### Fermi velocity, mean nearest-neighbour distance and density of states near the Fermi level of crystals of space group P4/mmm from calculation

Covered here: 6 crystals of space group P4/mmm, each with its Fermi velocity, mean nearest-neighbour distance and density of states near the Fermi level as calculated by LDA in GPAW.

```
crystal,mean Fermi velocity (×10⁵ m/s),mean nearest-neighbour distance (Å),DOS within 0.2 eV of the Fermi level (states/eV per atom)
AlCuRh2,2.8,2.54,1.0
TiCrCN,3.1,2.03,0.8
HfTiGe2,3.5,2.61,0.3
TiVCN,5.0,2.05,0.5
LiMg,9.1,2.91,0.4
LiAs,13.6,2.78,0.2
```

LiMg has the largest mean nearest-neighbour distance in the table, at 2.91 Å, and TiCrCN the smallest, at 2.03 Å. As a rule, though not always, the entries with a higher density of states near the Fermi level show a smaller mean nearest-neighbour distance. AlCuRh2 and TiCrCN run against this tendency: AlCuRh2 has the higher density of states near the Fermi level of the two (1.0 states/eV per atom against 0.8 states/eV per atom), yet its mean nearest-neighbour distance is larger (2.54 Å against 2.03 Å).